# Calculated minimum direct gap, density and lattice parameter a of crystals of space group P3m1 that contain phosphorus

The values below are minimum direct gap, density and lattice parameter a of 13 crystals of space group P3m1 that contain phosphorus, computed with MS2 as implemented in GPAW.

| crystal | minimum direct gap (eV) | density (g/cm³) | a (Å) |
|---|---|---|---|
| AlSiP | 2.4 | 2.3 | 3.86 |
| AlGeP | 1.5 | 3.4 | 3.92 |
| Al2GaAsP2 | 2.1 | 3.4 | 3.92 |
| Al3AsP2 | 2.9 | 2.8 | 3.92 |
| Ga3AsP2 | 1.6 | 4.5 | 3.93 |
| Al3As2P | 2.8 | 3.3 | 3.97 |
| Al2InAsP2 | 1.6 | 3.7 | 4.00 |
| Ga2InAsP2 | 0.6 | 4.7 | 4.01 |
| AlInP2 | 2.1 | 3.7 | 4.01 |
| Al2GaSbP2 | 0.5 | 3.7 | 4.03 |
| AlIn3As3P | 0.7 | 5.0 | 4.19 |
| In2AsP | 0.5 | 5.2 | 4.23 |
| In3As2P | 0.3 | 5.3 | 4.26 |

The largest lattice parameter a in the table belongs to In3As2P (4.26 Å), the smallest to AlSiP (3.86 Å). As a tendency, the density grows with the lattice parameter a across these crystals. The tendency does not hold for Al2InAsP2 and Ga3AsP2. With 4.00 Å against 3.93 Å, Al2InAsP2 leads in lattice parameter a, while its density of 3.7 g/cm³ is lower than the 4.5 g/cm³ of Ga3AsP2. In lattice parameter a, Al3AsP2 and Ga3AsP2 are close, at 3.92 Å and 3.93 Å, yet in density they are well apart, at 2.8 g/cm³ and 4.5 g/cm³. The mean lattice parameter a is 4.12 Å among the 6 crystals that contain indium and 3.94 Å among the others.